The table lists minimum direct gap, effective hole mass and electron affinity for 8 sheets that contain selenium. All values were calculated with LDA in GPAW. The crystal structures were relaxed beforehand with r2SCAN+D3(BJ).

\begin{tabular}{lrrrr}
\hline
crystal & form & minimum direct gap (eV) & hole mass (mₑ) & electron affinity (eV) \\
\hline
Zr2Se3S & 2 layers & 0.4 & 0.165 & 5.6 \\
Hf3SeS5 & 3 layers & 1.4 & 0.224 & 5.5 \\
HfSe2 & 4 layers & 1.2 & 0.161 & 5.4 \\
Hf3Se5S & 2 layers & 1.3 & 0.181 & 5.3 \\
ZrHf4Se10 & single layer & 1.2 & 0.153 & 5.3 \\
MoSe2 & single layer & 1.5 & 0.629 & 4.1 \\
WMoSe4 & single layer & 1.5 & 0.528 & 4.0 \\
AlSe & 3 layers & 2.1 & 1.096 & 3.9 \\
\hline
\end{tabular}

Of all entries, AlSe shows the largest effective hole mass (1.096 mₑ) and ZrHf4Se10 the smallest (0.153 mₑ). Mostly, the minimum direct gap is larger in crystals whose effective hole mass is larger. Against the trend, Zr2Se3S has a larger effective hole mass than ZrHf4Se10, 0.165 mₑ against 0.153 mₑ, and a minimum direct gap that is smaller, 0.4 eV against 1.2 eV.